# Calculated maximum atomic spin moment and lattice parameter a of crystals of space group P4_322

The values in the table below are the maximum atomic spin moment and lattice parameter a of 7 crystals of space group P4_322, calculated with PBE+U using VASP.

```
crystal   max. spin moment of an atom (μB)  a (Å)
NaMnSbO4                               4.6   6.49
NaNbMnO4                               4.6   6.49
MnHgSbO4                               4.6   6.56
LiNbFeO4                               3.7   6.30
NaCoBiO4                               2.7   6.46
LiNbCoO4                               2.7   6.16
LiNbVO4                                2.6   6.15
```

The largest lattice parameter a belongs to MnHgSbO4 and the smallest lattice parameter a belongs to LiNbVO4, with values of 6.56 Å and 6.15 Å. The lattice parameter a and the maximum atomic spin moment broadly go together here, so that a larger lattice parameter a usually comes with a larger maximum atomic spin moment. An example that does not follow the pattern is NaCoBiO4, whose lattice parameter a of 6.46 Å exceeds the 6.30 Å of LiNbFeO4, while the maximum atomic spin moment of NaCoBiO4 (2.7 μB) is smaller than that of LiNbFeO4 (3.7 μB). If you separate out the 3 crystals that contain lithium, their mean lattice parameter a is 6.20 Å, against 6.50 Å for the remaining ones.